### Crystals of space group Pnma that contain germanium compared by lattice parameter c and band gap

The table lists the lattice parameter c and band gap of 6 crystals of space group Pnma that contain germanium, calculated with r2SCAN+rVV10 in the unnamed code. The mean atomic mass is not a result of the calculations but follows from the formula.

```
crystal  c (Å)  band gap (eV)  mean atomic mass (u)
ZnGeO3   4.979            2.8                    37
GeS      4.428            1.3                    52
NiGe     5.780            0.0                    66
GeSe     4.550            1.0                    76
RuGe     6.438            0.0                    87
GeTe     4.288            0.4                   100
```

The band gap and the mean atomic mass largely move in opposite directions. GeTe breaks the pattern relative to NiGe. Its band gap is larger (0.4 eV against 0.0 eV), and still its mean atomic mass is higher (100 u against 66 u). Along GeS 1.3 eV, GeSe 1.0 eV, GeTe 0.4 eV, one element descends its group and the band gap falls step by step.